Elastic constant C12, minimum optical phonon frequency, elastic constant C11 and shear modulus calculated for crystals of three elements

MACE calculations at the MACE-MPA-0 level were carried out for 13 crystals of three elements, and the resulting elastic constant C12, minimum optical phonon frequency, elastic constant C11 and shear modulus are tabulated below.

| crystal | structure | C12 (GPa) | min. optical phonon at Γ (cm⁻¹) | C11 (GPa) | shear modulus (GPa) |
|---|---|---|---|---|---|
| SrZnO2 | P4/mmm | 72.65 | -228 | 180 | 58.1 |
| Zn2HgS3 | P3m1 | 39.84 | 21 | 93 | 23.0 |
| NiPb3P4 | I-42m | 49.84 | 41 | 55 | 5.7 |
| LiLaIn6 | P4/mmm | 26.87 | 49 | 57 | 18.1 |
| In3Te2S | P-3m1 | 24.84 | 51 | 58 | 16.0 |
| VMoP2 | P-6m2 | 127.61 | 81 | 279 | 57.4 |
| GaInO3 | P6_3/mmc | 134.40 | 81 | 246 | 70.4 |
| Co7SiGe | P3m1 | 182.64 | 93 | 363 | 59.4 |
| Y3AlO | Pm-3m | 40.20 | 109 | 141 | 53.3 |
| Fe9CoPd2 | P4/mmm | 77.49 | 114 | 303 | 69.7 |
| Ti4NbRu5 | P4/m | 176.70 | 118 | 334 | 81.6 |
| TiNbN2 | P3m1 | 201.03 | 136 | 314 | 56.0 |
| NbVMo2 | P4/mmm | 260.70 | 166 | 330 | 63.5 |

Crystals with a higher elastic constant C12 tend to have a higher elastic constant C11 as well. Against this trend, the elastic constant C11 of NiPb3P4 (55 GPa) is lower than that of Zn2HgS3 (93 GPa), even though the elastic constant C12 of NiPb3P4 (49.84 GPa) is higher than that of Zn2HgS3 (39.84 GPa). Also inconsistent with the tendency are the values for GaInO3 and Fe9CoPd2. The elastic constant C11 of GaInO3 is lower (246 GPa against 303 GPa), even though GaInO3 has the higher elastic constant C12 (134.40 GPa against 77.49 GPa). The elastic constant C12 ranges from 24.84 GPa for In3Te2S to 260.70 GPa for NbVMo2. A mean elastic constant C12 of 212.81 GPa is found for the 3 crystals that contain niobium, compared with 77.64 GPa for the remainder. In the table of phonon frequencies, a negative value is used to denote an imaginary frequency, and such a frequency indicates that the structure is not stable in this form.